# Table of formation energy and minimum direct gap for crystals that contain fluorine

The table below gives calculated formation energy and minimum direct gap for 9 crystals that contain fluorine, obtained with PBE as implemented in VASP. Please note that the mean atomic mass is fixed by the formula alone and is not one of the calculated quantities.

| crystal | structure | mean atomic mass (u) | formation energy (eV/atom) | minimum direct gap (eV) |
|---|---|---|---|---|
| Ba2Cd2BiAsF2 | P4mm | 103 | -1.7754 | 0.5 |
| CaMgI2F2 | R-3m | 59 | -1.9420 | 3.3 |
| HfGaN2F | P-6m2 | 59 | -1.1610 | 1.5 |
| Al2GaF9 | P4/mmm | 25 | -3.1997 | 5.9 |
| K3TiF7 | P4/mbm | 27 | -3.1490 | 3.2 |
| PdPtF8 | C2 | 45 | -1.2205 | 0.7 |
| Cs3AlF6 | Fm-3m | 54 | -3.1360 | 6.3 |
| BaBrF | P4/nmm | 79 | -3.1757 | 4.9 |
| ZnCdF4 | I4_1/a | 42 | -2.2205 | 3.4 |

Cs3AlF6 has the largest minimum direct gap of all entries, at 6.3 eV. At the other end is Ba2Cd2BiAsF2, with 0.5 eV. There is a broad tendency for a larger minimum direct gap to go with a lower formation energy. The trend does not hold for HfGaN2F and Ba2Cd2BiAsF2. Although HfGaN2F has the larger minimum direct gap of the two (1.5 eV versus 0.5 eV), its formation energy of -1.1610 eV/atom is higher than that of Ba2Cd2BiAsF2 (-1.7754 eV/atom).